Maximum gap near the Fermi level and defect formation energy of point defects in crystals that contain germanium

For 8 point defects in crystals that contain germanium, I calculated maximum gap near the Fermi level and defect formation energy with PBE in GPAW, and the table collects them.

```
crystal,crystal structure,defect,max. gap near the Fermi level (eV),defect formation energy (eV)
SiGeS4,I-4,"Si-on-S antisite, cell of 30 atoms",1.3,2.7
Si5GeC4,I-4,"H interstitial, cell of 41 atoms",0.6,1.8
Si5GeC6,P3m1,"H interstitial, cell of 49 atoms",1.2,2.7
Si7Ge,Cm,"Ge-on-Si antisite (site 7 of 7), cell of 32 atoms",0.4,-0.2
SiGeN2O,Cm,"Ge vacancy, cell of 29 atoms",2.7,9.6
Si3Ge3N8,P-6,"H interstitial, cell of 29 atoms",2.3,2.6
Si5Ge2C,I-4,"Li interstitial, cell of 33 atoms",0.3,0.4
Ge2SiN4,I-42d,"Ge-on-Si antisite, cell of 28 atoms",2.2,2.4
```

The highest defect formation energy in the table belongs to the Ge vacancy in SiGeN2O at 9.6 eV, and the lowest to the Ge-on-Si antisite in Si7Ge at −0.2 eV. Mostly, the crystals with a higher defect formation energy also show a larger maximum gap near the Fermi level. Against the tendency, the H interstitial in Si5GeC6 and the Ge-on-Si antisite in Ge2SiN4 stand the other way round in maximum gap near the Fermi level: the H interstitial in Si5GeC6 has the higher defect formation energy (2.7 eV vs. 2.4 eV), but a maximum gap near the Fermi level of 1.2 eV, which is smaller than 2.2 eV. For the 3 entries that contain nitrogen, the mean defect formation energy comes to 4.9 eV. The remaining crystals average 1.5 eV. The defects are neutral, and their energies are for atoms exchanged with the pure elements.